The table below gives the ionisation energy and energy above the bulk of 17 sheets that contain sulfur. All values were obtained from PBE+D3(BJ) calculations carried out in VASP.

```
crystal             form  ionisation energy (eV)  energy above the bulk (J/m²)
ZrSn3S8     single layer                    6.57                          0.34
GaS             3 layers                    5.74                          0.31
AgSO3F      single layer                    6.79                          0.29
Bi2Se2S     single layer                    5.97                          0.39
SiS2            4 layers                    5.53                          0.33
TaIrS4      single layer                    5.77                          0.49
Zr2TiSe3S3      2 layers                    5.55                          0.47
NbS2Cl2         2 layers                    5.51                          0.29
Zr2Hf3S10   single layer                    6.35                          0.40
Pt2Se3S     single layer                    4.76                          0.65
Sb4Se3S3        3 layers                    5.21                          0.32
AsPS3           4 layers                    5.63                          0.37
HfTiS4      single layer                    6.00                          0.45
Pt3SnS8     single layer                    6.11                          0.48
Hf3Se5S         2 layers                    5.54                          0.43
Re2WMo2S10  single layer                    4.63                          0.52
PtSn2Se2S4  single layer                    6.20                          0.37
```

AgSO3F shows the highest ionisation energy (6.79 eV) and Re2WMo2S10 the lowest (4.63 eV). No clear relationship between the energy above the bulk and the ionisation energy is apparent in this table. Of the crystals in the table, 3 contain tin. Their mean ionisation energy is 6.29 eV, whereas the remaining crystals average 5.64 eV.